For 13 point defects in crystals that contain yttrium I have put together the maximum shift of a host atom and defect formation energy below. None of these numbers are measured. They come from PET-OMAD-S calculations run in UPET.

```
crystal    crystal structure                                     defect  max. shift of a host atom (Å)  defect formation energy (eV)
YAl3                P6_3/mmc         Al-on-Y antisite, cell of 24 atoms                           0.20                         3.124
Y5Pb3               P6_3/mcm           H interstitial, cell of 33 atoms                           0.02                        -0.736
YIn3              Cu3Au type         In-on-Y antisite, cell of 32 atoms                           0.02                         0.691
YSc2N3                 P-3m1           H interstitial, cell of 37 atoms                           0.15                         0.500
YIn3N4                 Pm-3m                Y vacancy, cell of 31 atoms                           0.07                         9.569
Y3InP4                 Pm-3m         Y-on-In antisite, cell of 32 atoms                           0.01                        -3.448
YScIn2N4              P4/mmm         Y-on-Sc antisite, cell of 32 atoms                           0.09                         0.241
Y3Sc2InN6               Pmm2  N vacancy (site 4 of 6), cell of 23 atoms                           0.13                         2.491
Y5Ge3               P6_3/mcm          Xe interstitial, cell of 33 atoms                           0.32                         3.697
Y2AlInN4                 R3m           Y interstitial, cell of 33 atoms                           2.22                         3.130
YAl8Cu4               I4/mmm               Cu vacancy, cell of 25 atoms                           0.07                         1.021
YSb                rock salt               Sb vacancy, cell of 31 atoms                           0.06                         0.822
LaYB4C4                 P4/m         La-on-Y antisite, cell of 40 atoms                           0.06                         0.775
```

On the whole, the defect formation energy goes up with the maximum shift of a host atom: where the maximum shift of a host atom is larger, the defect formation energy is mostly higher too. Compare the H interstitial in YSc2N3 with the Y vacancy in YIn3N4: the maximum shift of a host atom is 0.15 Å for the H interstitial in YSc2N3 and 0.07 Å for the Y vacancy in YIn3N4, so the H interstitial in YSc2N3 has the larger maximum shift of a host atom. Even so, its defect formation energy of 0.500 eV is lower than the 9.569 eV of the Y vacancy in YIn3N4. Averaged over the 3 crystals that contain aluminium, the maximum shift of a host atom is 0.83 Å. For the remaining crystals the mean is 0.09 Å. The defects are neutral, and their energies refer to atoms exchanged with the pure elements.